**Computed density and volume per atom across crystals of space group P4/mmm**

For 10 crystals of space group P4/mmm we calculated the density and volume per atom with PBE in VASP, and the results are in the table below. The mean atomic mass in the table comes straight from the formula, not from the calculations.

```
crystal   density (g/cm³)  mean atomic mass (u)  volume per atom (Å³)
LaBe2                 2.6                 52.31                 32.83
NaCaI2                4.1                 79.22                 32.12
CaInH                 2.8                 51.97                 30.51
GeSnP6                2.8                 47.15                 27.65
Zr2Si3                3.2                 53.34                 27.54
Sn3TeO2               6.5                 85.95                 21.84
WTeS5                 6.4                 67.39                 17.60
NbRu                 10.1                 96.99                 15.92
Al6CoRu5              7.6                 60.51                 13.29
LiReH6                5.7                 24.90                  7.31
```

In terms of volume per atom, LiReH6 sits at the low end with 7.31 Å³ and LaBe2 at the high end with 32.83 Å³. There is a rough trend that the volume per atom is smaller where the density is higher. NaCaI2 and GeSnP6 do not follow this. The density of NaCaI2 is higher (4.1 g/cm³ versus 2.8 g/cm³), but its volume per atom of 32.12 Å³ is larger than the 27.65 Å³ of GeSnP6. Although the atoms in NaCaI2 take up more room than those in GeSnP6, NaCaI2 is denser because its mean atomic mass is higher: 79.22 u compared with 47.15 u.